Using rSCAN in VASP, we computed the formation energy, density and mean nearest-neighbour distance of 11 crystals that contain tungsten. The table summarizes these results. The mean atomic mass column requires no calculation. The formula alone determines it.

```
crystal           formation energy (eV/atom)  density (g/cm³)  mean atomic mass (u)  mean nearest-neighbour distance (Å)
ReWMoSe9 (P3m1)                         0.19              5.3                    98                                 2.29
WPbO4 (I4_1/a)                         -2.11              8.5                    76                                 1.93
WMoSbAsP2 (Cm)                         -0.14              8.7                    90                                 2.42
WSiGe (I4mm)                           -0.06             11.1                    95                                 2.62
NbWCN (P3m1)                           -0.44             11.7                    76                                 2.20
HfWSi (I4mm)                           -0.23             13.0                   130                                 2.69
NbW (CsCl type)                        -0.01             13.7                   138                                 2.80
HfWCN (P3m1)                           -0.74             14.5                    97                                 2.21
TiTa2W (Heusler)                       -0.01             14.5                   148                                 2.81
Hf2W3N5 (I4/mmm)                       -0.77             15.2                    98                                 2.15
CrW7N8 (P3m1)                          -0.37             15.3                    91                                 2.13
```

Crystals with a larger mean nearest-neighbour distance tend to have a higher formation energy. The trend is not strict. The trend does not hold for HfWSi and ReWMoSe9. HfWSi has a mean nearest-neighbour distance of 2.69 Å, which is larger than the 2.29 Å of ReWMoSe9. Its formation energy of -0.23 eV/atom is still lower than the 0.19 eV/atom of ReWMoSe9. At 2.81 Å, TiTa2W shows the largest mean nearest-neighbour distance of the set. WPbO4 shows the smallest, with 1.93 Å.